**Ionisation energy, electron affinity and band gap across films that contain selenium**

This table brings together 9 films that contain selenium and reports their ionisation energy, electron affinity and band gap, which we compute with rVV10 in VASP. We take the geometries from an earlier relaxation with PBE.

```
crystal           crystal structure                     film  ionisation energy (eV)  electron affinity (eV)  band gap (eV)
Cd2SeS(10-10)                     –    8 Å, S at the surface                   6.053                   4.734          1.319
In2SeS2(100)                     C2                   14.8 Å                   6.023                   5.593          0.431
CdSe(10-10)                       –   8 Å, Se at the surface                   5.777                   4.621          1.156
Cd2TeSe(10-10)                    –   8 Å, Te at the surface                   5.156                   4.339          0.817
Lu2Sc2SeO5(001)                   –  12 Å, Se at the surface                   5.018                   4.549          0.469
Sc2GeTe2Se2(100)               Imm2                    5.7 Å                   4.904                   4.208          0.696
PbSe(110)                 rock salt                    8.8 Å                   4.814                   3.801          1.013
Sc2GeTe3Se(010)                Imm2                    8.8 Å                   4.727                   4.214          0.513
LaCuSeO(100)                 P4/nmm                    8.1 Å                   3.793                   2.538          1.255
```

- On the whole, the electron affinity grows with the ionisation energy: where the ionisation energy is higher, the electron affinity is mostly larger too.
- Cd2SeS(10-10) and In2SeS2(100) run against this trend: Cd2SeS(10-10) has the higher ionisation energy (6.053 eV against 6.023 eV), yet its electron affinity is smaller, 4.734 eV against 5.593 eV.
- Of all entries, In2SeS2(100) shows the largest electron affinity (5.593 eV), while LaCuSeO(100) shows the smallest (2.538 eV).